Calculated work function and density of states near the Fermi level for films with (0001) faces

The table below lists work function and density of states near the Fermi level for 7 films with (0001) faces, calculated with PW91 in PySCF 2.15.1. The crystal structures had been relaxed with PBEsol before these calculations.

| crystal | crystal structure | film | work function (eV) | DOS within 0.2 eV of the Fermi level (states/eV per atom) |
|---|---|---|---|---|
| Ag(0001) | P6_3/mmc | 11.8 Å | 4.6 | 0.3 |
| Pt2Sn3(0001) | P6_3/mmc | 13.0 Å | 3.8 | 0.4 |
| Mo3Sn(0001) | P6_3/mmc | 9.3 Å | 4.8 | 0.5 |
| Ge(0001) | hcp | 10.0 Å | 4.6 | 0.5 |
| SnPb3(0001) | P6_3/mmc | 11.3 Å | 3.9 | 0.5 |
| Mn3Al3Ir2(0001) | – | 8 Å, Al at the surface | 4.8 | 0.9 |
| Mn3Ir(0001) | – | 8 Å, Mn at the surface | 4.9 | 1.2 |

In most pairs of crystals, the one with the larger work function also has the higher density of states near the Fermi level. Ag(0001) and SnPb3(0001) go against this tendency. Ag(0001) has the larger work function (4.6 eV against 3.9 eV), yet its density of states near the Fermi level is lower (0.3 states/eV per atom against 0.5 states/eV per atom).